We calculated the band gaps of 12 crystals of space group P3m1 with GLLB-SC, running the calculations in GPAW 26.7.0. The table gathers the results. The structures used here were relaxed beforehand with r2SCAN, another method. Unlike the other values, the mean atomic mass is simply worked out from the formula of each crystal.

| crystal | mean atomic mass (u) | band gap (eV) |
|---|---|---|
| CdPbSe2 | 119.39 | 2.05 |
| ZnCd5Te6 | 116.09 | 1.27 |
| MgZn3Te4 | 91.36 | 2.11 |
| Zn2Pb2SeS3 | 90.04 | 1.78 |
| Zn6Te3Se2S | 80.42 | 1.02 |
| AlIn2As3 | 80.23 | 0.78 |
| Cd5HgS6 | 79.58 | 1.65 |
| MgZnCd4S6 | 60.97 | 2.75 |
| MgZnCd2S4 | 55.34 | 2.93 |
| Al2AsP | 39.96 | 2.83 |
| Al2GaP3 | 36.10 | 2.68 |
| AlBN2 | 16.45 | 6.20 |

As a rough rule, crystals with a larger band gap tend to have a lower mean atomic mass. The trend breaks for CdPbSe2 and AlIn2As3: CdPbSe2 has a larger band gap (2.05 eV, against 0.78 eV for AlIn2As3), but the mean atomic mass of CdPbSe2 is higher, at 119.39 u against 80.23 u. Of all the crystals listed, AlBN2 has the largest band gap and AlIn2As3 the smallest band gap, with 6.20 eV and 0.78 eV.